Record of band gaps for crystals that contain oxygen

This entry records the band gaps of 20 crystals that contain oxygen. The values came from PBE calculations run in GPAW 26.7.0. Before these runs, the structures had been relaxed using LDA. Mean atomic mass was not a result of the runs. It was worked out from each formula.

| crystal | structure | band gap (eV) | mean atomic mass (u) |
|---|---|---|---|
| TiH2O | P4/mmm | 0.150 | 16 |
| TiO2 | I4/mmm | 1.490 | 27 |
| CsZnBAsPO8 | P1 | 4.220 | 34 |
| Mg2HfGeO6 | R3 | 4.329 | 40 |
| BaSrTi2O6 | P4/mmm | 1.904 | 42 |
| SrCaRu2O6 | I-42m | 0.000 | 43 |
| WAs2O7 | P2_1/c | 2.609 | 45 |
| ScAgO2 | R-3m | 1.411 | 46 |
| AlIn3O6 | R3 | 2.002 | 47 |
| Ca2ZrPbO6 | P4/mmm | 2.386 | 47 |
| TaGaO4 | P3_121 | 4.711 | 52 |
| Mn2FeAuO4 | Pmmm | 0.000 | 53 |
| Cs2RbTaO8 | I-42m | 3.682 | 55 |
| TaRuO4 | Cmmm | 0.000 | 58 |
| Ba2HfTiO6 | P4/mmm | 2.437 | 60 |
| Sr2CaTa3O9 | Cmmm | 0.000 | 60 |
| FeCoPb2O6 | Fm-3m | 0.000 | 63 |
| Ba6Na2BiSbO12 | R-3 | 2.400 | 63 |
| HfTiPb2O6 | Pmm2 | 2.286 | 74 |
| SrAu2SnO4 | P-3m1 | 0.000 | 83 |

The mean atomic mass of TaGaO4 (52 u) was close to that of Mn2FeAuO4 (53 u). Their band gap still differed clearly, at 4.711 eV against 0.000 eV. No clear relation between the mean atomic mass and the band gap was seen in this table. Mean band gap: 0.476 eV for the 4 crystals that contain strontium, 2.132 eV for the others.